# Calculated density and volume per atom of crystals of space group I4/mmm

For this exercise, the density and volume per atom of 9 crystals of space group I4/mmm were calculated with PBE, using the unnamed plane-wave code, and collected in the table below. Only the mean atomic mass was independent of the calculations, being fixed by the formula of each crystal.

```json
[
  {"crystal": "TiTl2", "mean atomic mass (u)": 152.2, "density (g/cm³)": 10.68, "volume per atom (Å³)": 23.7},
  {"crystal": "NiSi3", "mean atomic mass (u)": 35.7, "density (g/cm³)": 4.58, "volume per atom (Å³)": 13.0},
  {"crystal": "Si3S2", "mean atomic mass (u)": 29.7, "density (g/cm³)": 2.79, "volume per atom (Å³)": 17.7},
  {"crystal": "Mg3Be", "mean atomic mass (u)": 20.5, "density (g/cm³)": 1.83, "volume per atom (Å³)": 18.6},
  {"crystal": "Be3Cd", "mean atomic mass (u)": 34.9, "density (g/cm³)": 5.01, "volume per atom (Å³)": 11.5},
  {"crystal": "Mg4SiS2", "mean atomic mass (u)": 27.1, "density (g/cm³)": 1.95, "volume per atom (Å³)": 23.1},
  {"crystal": "Sn2SeS3", "mean atomic mass (u)": 68.8, "density (g/cm³)": 4.23, "volume per atom (Å³)": 27.0},
  {"crystal": "CdTe3", "mean atomic mass (u)": 123.8, "density (g/cm³)": 6.70, "volume per atom (Å³)": 30.7},
  {"crystal": "Mg3Cd2Te3", "mean atomic mass (u)": 85.1, "density (g/cm³)": 4.66, "volume per atom (Å³)": 30.3}
]
```

The table showed a tendency for the density to be higher in crystals whose mean atomic mass was higher. For Sn2SeS3 compared with Be3Cd, the tendency was reversed. The mean atomic mass was 68.8 u against 34.9 u, while the density was 4.23 g/cm³ against 5.01 g/cm³, so Sn2SeS3 had the higher mean atomic mass and still the lower density. We found Sn2SeS3 to be less dense than Be3Cd even though its atoms were heavier. Its volume per atom was 27.0 Å³, compared with 11.5 Å³ for Be3Cd. Because density is the mean atomic mass divided by this volume, the larger volume of Sn2SeS3 accounted for the result. At one end of the range stood TiTl2, with a density of 10.68 g/cm³, the highest density in the table. At the other end stood Mg3Be, with 1.83 g/cm³. The 3 crystals that contain magnesium had a mean density of 2.81 g/cm³, against 5.67 g/cm³ for the rest.